The table lists degree of spin polarisation near the Fermi level, density, mean nearest-neighbour distance and Fermi velocity for 6 crystals that contain iodine, calculated with PBEsol in VASP.

```json
[
  {"crystal": "KTiPI", "structure": "R3m", "degree of spin polarisation (%)": 92.4, "density (g/cm³)": 3.92, "mean nearest-neighbour distance (Å)": 2.7639, "mean Fermi velocity (×10⁵ m/s)": 1.10},
  {"crystal": "Fe2PI", "structure": "R-3m", "degree of spin polarisation (%)": 40.8, "density (g/cm³)": 7.27, "mean nearest-neighbour distance (Å)": 2.3689, "mean Fermi velocity (×10⁵ m/s)": 2.04},
  {"crystal": "Fe2AsI", "structure": "R3m", "degree of spin polarisation (%)": 9.8, "density (g/cm³)": 6.47, "mean nearest-neighbour distance (Å)": 2.4375, "mean Fermi velocity (×10⁵ m/s)": 2.10},
  {"crystal": "Mn2PI", "structure": "P3m1", "degree of spin polarisation (%)": 40.3, "density (g/cm³)": 4.89, "mean nearest-neighbour distance (Å)": 2.3959, "mean Fermi velocity (×10⁵ m/s)": 2.23},
  {"crystal": "FeNiSbI", "structure": "P3m1", "degree of spin polarisation (%)": 34.0, "density (g/cm³)": 8.49, "mean nearest-neighbour distance (Å)": 2.5661, "mean Fermi velocity (×10⁵ m/s)": 2.28},
  {"crystal": "MnNiSbI", "structure": "P3m1", "degree of spin polarisation (%)": 20.7, "density (g/cm³)": 7.47, "mean nearest-neighbour distance (Å)": 2.6294, "mean Fermi velocity (×10⁵ m/s)": 3.74}
]
```

The degree of spin polarisation near the Fermi level is highest for KTiPI and lowest for Fe2AsI, at 92.4 % and 9.8 %. In most cases a higher degree of spin polarisation near the Fermi level comes with a lower Fermi velocity. The comparison between FeNiSbI and Fe2AsI breaks the pattern. The degree of spin polarisation near the Fermi level is 34.0 % for FeNiSbI and 9.8 % for Fe2AsI, but the Fermi velocity of FeNiSbI, 2.28 ×10⁵ m/s, is higher than the 2.10 ×10⁵ m/s found for Fe2AsI.